### Calculated density and mean nearest-neighbour distance for crystals that contain tungsten

For 8 crystals that contain tungsten, the density and mean nearest-neighbour distance were calculated with PBEsol, using VASP. The results are given in the following table.

```json
[
  {"crystal": "Ta2W2Si7Ge", "structure": "Pm", "density (g/cm³)": 9.829, "mean nearest-neighbour distance (Å)": 2.63},
  {"crystal": "ZrTaW2Si8", "structure": "C222", "density (g/cm³)": 8.357, "mean nearest-neighbour distance (Å)": 2.53},
  {"crystal": "WMo2N3", "structure": "C2/m", "density (g/cm³)": 11.728, "mean nearest-neighbour distance (Å)": 2.16},
  {"crystal": "SrW6O18", "structure": "P6/mmm", "density (g/cm³)": 6.779, "mean nearest-neighbour distance (Å)": 1.94},
  {"crystal": "CuW", "structure": "Pmma", "density (g/cm³)": 15.078, "mean nearest-neighbour distance (Å)": 2.62},
  {"crystal": "ReWTeO9", "structure": "P3m1", "density (g/cm³)": 6.535, "mean nearest-neighbour distance (Å)": 1.89},
  {"crystal": "MnW3", "structure": "R-3m", "density (g/cm³)": 17.169, "mean nearest-neighbour distance (Å)": 2.67},
  {"crystal": "TiW3", "structure": "C2/m", "density (g/cm³)": 15.960, "mean nearest-neighbour distance (Å)": 2.70}
]
```

Of all entries, MnW3 has the highest density (17.169 g/cm³) and ReWTeO9 the lowest (6.535 g/cm³). In general, the density is higher where the mean nearest-neighbour distance is larger. Compared with WMo2N3, Ta2W2Si7Ge has a larger mean nearest-neighbour distance, 2.63 Å against 2.16 Å. Its density, however, is lower: 9.829 g/cm³ against 11.728 g/cm³.